Table of mean nearest-neighbour distance, maximum zone-centre phonon frequency without LO shift and band gap for crystals that contain strontium

What follows are calculated mean nearest-neighbour distance, maximum zone-centre phonon frequency without LO shift and band gap for 10 crystals that contain strontium. I did the calculations in the unnamed code at the r2SCAN level. The mean atomic mass I list is simply worked out from the formula of each crystal.

```
crystal        structure  mean nearest-neighbour distance (Å)  max. phonon at Γ, no LO shift (cm⁻¹)  band gap (eV)  mean atomic mass (u)
K2SrCdSb2         Pmc2_1                               3.1974                                153.01          0.713                  87.0
SrAu5             P6/mmm                               2.8974                                173.87          0.000                 178.7
SrAlGe             P-6m2                               2.8020                                359.17          0.000                  62.4
SrSi2               R-3m                               2.7179                                403.27          0.000                  47.9
SrF2            fluorite                               2.5073                                290.06          7.601                  41.9
SrAg2O2         I4_1/amd                               2.1571                                537.79          1.792                  67.1
Sr2ZrTiO6           I4/m                               2.1071                                819.53          3.109                  41.0
Sr2CaGa3Si3H3         R3                               2.0874                               1175.21          0.642                  42.6
BaSrTi2O6             Cm                               2.0475                                752.00          2.641                  41.7
SrC2              I4/mmm                               1.7607                               1906.87          2.003                  37.2
```

I see a general trend: a larger band gap usually comes with a lower mean atomic mass. I'd point out K2SrCdSb2 and SrSi2 as a counterexample. K2SrCdSb2 has a band gap of 0.713 eV and SrSi2 one of 0.000 eV, while their mean atomic masses are 87.0 u and 47.9 u, so the mean atomic mass of K2SrCdSb2 is higher. A further case is SrF2 compared with SrC2. With 7.601 eV against 2.003 eV, SrF2 has a larger band gap, though its mean atomic mass is higher, at 41.9 u for SrF2 and 37.2 u for SrC2.